**Computed formation energy and mean nearest-neighbour distance for a set of crystals of three elements**

Calculated values of formation energy and mean nearest-neighbour distance are given for 9 crystals of three elements. All calculations were carried out in UPET at the PET-MAD-S 1.6 level.

```
crystal,structure,formation energy (eV/atom),mean nearest-neighbour distance (Å)
Ba2SrS3,Immm,-2.476,3.11
Zn3SeS2,R3,-0.960,2.35
ZnCd5Te6,P31m,-0.578,2.76
NaBH4,Cmcm,-0.329,1.40
AlCuRu2,Heusler,-0.061,2.56
CuAuSn,I4/mmm,-0.042,2.69
Si3Ge4Sn,Amm2,0.058,2.43
Si4Ge3Sn,Pm,0.074,2.42
CuAgSn,R-3m,0.109,2.61
```

- Of the crystals listed, CuAgSn has the highest formation energy, 0.109 eV/atom, and Ba2SrS3 has the lowest formation energy, −2.476 eV/atom.
- No clear relation between mean nearest-neighbour distance and formation energy is apparent in this table.
- A mean formation energy of 0.050 eV/atom is obtained for the 4 crystals that contain tin, compared with −0.881 eV/atom for the others.